The 15 films with (0001) faces in this table are compared by work function and density of states near the Fermi level. The calculations used LDA and were run in GPAW. The structures used here come from an earlier relaxation with PBE.

```
crystal,crystal structure,film,work function (eV),DOS within 0.2 eV of the Fermi level (states/eV per atom)
LuY(0001),–,"11 Å, Y at the surface",3.490,2.269
Ti(0001),hcp,9.3 Å,4.584,1.753
Sn(0001),P6_3/mmc,"15.4 Å, H-capped",4.660,0.028
NbGe2(0001),P6_222,4.5 Å,4.558,0.720
Cu2Ag(0001),–,"7 Å, Cu at the surface",4.589,0.354
Au(0001),hcp,21.9 Å,5.210,0.261
Al2Tl3(0001),–,"14 Å, Al at the surface",4.129,0.479
In2Tl3(0001),–,"14 Å, In at the surface",4.031,0.560
Zr(0001),P6/mmm,14.7 Å,3.684,1.187
CoCuAg(0001),–,"13 Å, Ag at the surface",5.303,0.907
Hf3Sb(0001),P6_3/mmc,7.7 Å,4.285,1.087
LuHf(0001),–,"11 Å, Hf at the surface",4.189,2.041
Lu(0001),–,"11 Å, Lu at the surface",3.509,2.310
Ag(0001),–,"7 Å, Ag at the surface",4.872,0.304
In3Pd2(0001),P-3m1,16.9 Å,4.420,0.393
```

Crystals with a higher density of states near the Fermi level tend to have a smaller work function. Ti(0001) and Al2Tl3(0001) run against this tendency. Although the density of states near the Fermi level of Ti(0001) is higher, 1.753 states/eV per atom as against 0.479 states/eV per atom, its work function (4.584 eV) is larger than that of Al2Tl3(0001) (4.129 eV). The tendency is also broken by CoCuAg(0001) and Cu2Ag(0001). Although the density of states near the Fermi level of CoCuAg(0001) is higher, at 0.907 states/eV per atom against 0.354 states/eV per atom, its work function of 5.303 eV is larger than the 4.589 eV of Cu2Ag(0001). Of the crystals listed, Lu(0001) has the highest density of states near the Fermi level, 2.310 states/eV per atom, and Sn(0001) has the lowest, 0.028 states/eV per atom.